CP2K 2026.2 calculations with PBE gave the density, mean nearest-neighbour distance and minimum direct gap of the 13 crystals that contain copper in the table. The mean atomic mass follows directly from each formula and is not an output of the calculations.

| crystal | structure | density (g/cm³) | mean atomic mass (u) | mean nearest-neighbour distance (Å) | minimum direct gap (eV) |
|---|---|---|---|---|---|
| K3Cr2CuO8 | P-3m1 | 3.194 | 29.49 | 1.941 | 1.12 |
| AlCuO2 | P6_3/mmc | 4.947 | 30.63 | 1.905 | 2.59 |
| LiCuHBr | R3m | 3.640 | 37.85 | 1.955 | 2.09 |
| NbCuO3 | R-3 | 5.721 | 40.89 | 1.959 | 1.22 |
| LiCuBrF | R3m | 3.827 | 42.35 | 2.181 | 0.61 |
| GaCuPCl | I2_12_12_1 | 3.777 | 49.92 | 2.330 | 0.89 |
| Cu7AgO4 | P2/m | 6.061 | 51.39 | 1.893 | 0.49 |
| TlCu7O4 | P2/m | 6.510 | 59.43 | 1.937 | 0.72 |
| LiCuIBr | R3m | 4.200 | 69.32 | 2.566 | 0.91 |
| CuBr | wurtzite | 4.944 | 71.72 | 2.482 | 0.38 |
| ZrTlCuS3 | Cmcm | 5.666 | 75.89 | 2.519 | 0.65 |
| TaCu3Se4 | P-43m | 6.035 | 85.93 | 2.470 | 2.02 |
| MgCu2SiTe4 | I-4 | 4.945 | 86.24 | 2.630 | 0.38 |

Sorting by mean atomic mass roughly sorts by mean nearest-neighbour distance as well, with larger mean nearest-neighbour distances mostly among crystals of higher mean atomic mass. An exception: Cu7AgO4 has a higher mean atomic mass than LiCuHBr (51.39 u against 37.85 u), yet its mean nearest-neighbour distance is smaller (1.893 Å against 1.955 Å). The mean nearest-neighbour distance ranges from 1.893 Å for Cu7AgO4 to 2.630 Å for MgCu2SiTe4.